## Calculated density, volume per atom and band gap of crystals of space group P6_3/mmc

Using vdW-DF-cx as implemented in SIESTA 5.4.2, we computed the density, volume per atom and band gap of 7 crystals of space group P6_3/mmc. The table below summarizes these values.

```
crystal  density (g/cm³)  volume per atom (Å³)  band gap (eV)
MgCl2                2.0                  26.6           3.44
MgF2                 2.5                  13.8           5.53
MgBr2                3.2                  32.2           2.16
MgI2                 3.7                  41.6           1.06
Ge                   5.1                  23.8           0.00
NbSe2                6.2                  22.2           0.00
HfW3C2              15.7                  13.3           0.00
```

Crystals with a larger band gap tend to have a lower density. An exception is MgF2: its band gap is larger than that of MgCl2 (5.53 eV against 3.44 eV), yet its density is higher (2.5 g/cm³ against 2.0 g/cm³).